Results for point defects in crystals that contain titanium: substitution energy, change in volume per atom and distance to the site's neighbours

The following table holds 9 point defects in crystals that contain titanium together with their substitution energy, change in volume per atom and distance to the site's neighbours, all calculated by me with PBE+D3(BJ) in GPAW.

| crystal | crystal structure | defect | substitution energy (eV) | change in volume (%) | mean distance to neighbours (Å) |
|---|---|---|---|---|---|
| TiSnF8 | Cmmm | Bi-doped, cell of 40 atoms | 6.98 | 5.3 | 2.14 |
| TiMoSe2S2 | P-6m2 | Sb-doped, cell of 24 atoms | 4.23 | 3.1 | 2.59 |
| TiMoS4 | P-6m2 | I-doped, cell of 24 atoms | 1.08 | 2.2 | 2.75 |
| TiSnSe2S2 | P3m1 | Bi-doped, cell of 24 atoms | 1.37 | 1.4 | 2.69 |
| Hf3TiSe8 | P2/m | Br-doped, cell of 24 atoms | -0.37 | 0.5 | 2.77 |
| TiAsCl | P3m1 | V-doped, −1% biaxial strain in the (0001) plane, cell of 27 atoms | 1.44 | 0.1 | 2.48 |
| ZrTiTe2Se2 | Pm | As-doped, cell of 24 atoms | 1.33 | -0.8 | 2.56 |
| HfTiSe2S2 | Pm | As-doped, cell of 24 atoms | 1.73 | -1.7 | 2.59 |
| ZrTiS4 | P-3m1 | P-doped, cell of 24 atoms | 2.48 | -1.9 | 2.58 |

In this table Br-doped Hf3TiSe8 has the largest distance to the site's neighbours, 2.77 Å, and Bi-doped TiSnF8 the smallest, 2.14 Å. Crystals with a higher substitution energy mostly have a smaller distance to the site's neighbours. The tendency does not hold for Sb-doped TiMoSe2S2 and V-doped TiAsCl: although the substitution energy of Sb-doped TiMoSe2S2 (4.23 eV) is higher than that of V-doped TiAsCl (1.44 eV), the distance to the site's neighbours of Sb-doped TiMoSe2S2 (2.59 Å) is larger than that of V-doped TiAsCl (2.48 Å). A further exception is As-doped HfTiSe2S2 against As-doped ZrTiTe2Se2: As-doped HfTiSe2S2 has the higher substitution energy (1.73 eV versus 1.33 eV), but its distance to the site's neighbours is larger, at 2.59 Å compared with 2.56 Å.